## Calculated volume per atom, effective hole mass and band gap of crystals that contain zinc

The table lists the volume per atom, effective hole mass and band gap of 11 crystals that contain zinc, calculated with LDA in SIESTA. Mean atomic masses follow from the formulas, not from the calculations.

```json
[
  {"crystal": "Mg2Zn3O5 (R3m)", "mean atomic mass (u)": 32.47, "volume per atom (Å³)": 11.505, "hole mass (mₑ)": 0.83, "band gap (eV)": 1.6},
  {"crystal": "MgZn2C3N6 (C2/m)", "mean atomic mass (u)": 22.93, "volume per atom (Å³)": 10.279, "hole mass (mₑ)": 0.82, "band gap (eV)": 2.2},
  {"crystal": "ZnPb3Se2S2 (Cm)", "mean atomic mass (u)": 113.63, "volume per atom (Å³)": 30.155, "hole mass (mₑ)": 0.56, "band gap (eV)": 0.6},
  {"crystal": "ZnSnO2 (I4mm)", "mean atomic mass (u)": 54.02, "volume per atom (Å³)": 15.681, "hole mass (mₑ)": 0.52, "band gap (eV)": 1.3},
  {"crystal": "MgZn2CdO4 (R3m)", "mean atomic mass (u)": 41.43, "volume per atom (Å³)": 12.417, "hole mass (mₑ)": 0.52, "band gap (eV)": 0.4},
  {"crystal": "MgZnS2 (P3m1)", "mean atomic mass (u)": 38.45, "volume per atom (Å³)": 20.656, "hole mass (mₑ)": 0.50, "band gap (eV)": 2.6},
  {"crystal": "ZnBeS2 (P-6m2)", "mean atomic mass (u)": 34.63, "volume per atom (Å³)": 16.693, "hole mass (mₑ)": 0.49, "band gap (eV)": 1.8},
  {"crystal": "Zn6Se5S (P3m1)", "mean atomic mass (u)": 68.27, "volume per atom (Å³)": 21.134, "hole mass (mₑ)": 0.30, "band gap (eV)": 1.6},
  {"crystal": "ZnHgS2 (Cm)", "mean atomic mass (u)": 82.52, "volume per atom (Å³)": 21.710, "hole mass (mₑ)": 0.24, "band gap (eV)": 0.6},
  {"crystal": "Zn2TeS (R3m)", "mean atomic mass (u)": 72.60, "volume per atom (Å³)": 23.213, "hole mass (mₑ)": 0.19, "band gap (eV)": 0.3},
  {"crystal": "Zn5HgTe6 (Pm)", "mean atomic mass (u)": 107.76, "volume per atom (Å³)": 28.986, "hole mass (mₑ)": 0.16, "band gap (eV)": 0.8}
]
```

The effective hole mass is largest for Mg2Zn3O5 and smallest for Zn5HgTe6, at 0.83 mₑ and 0.16 mₑ. As a rule, the volume per atom is smaller where the effective hole mass is larger. The tendency fails for ZnPb3Se2S2 compared with ZnBeS2: effective hole mass 0.56 mₑ against 0.49 mₑ, yet volume per atom 30.155 Å³ against 16.693 Å³, so its volume per atom is larger despite its larger effective hole mass.

Band gaps calculated with LDA are usually smaller than measured ones.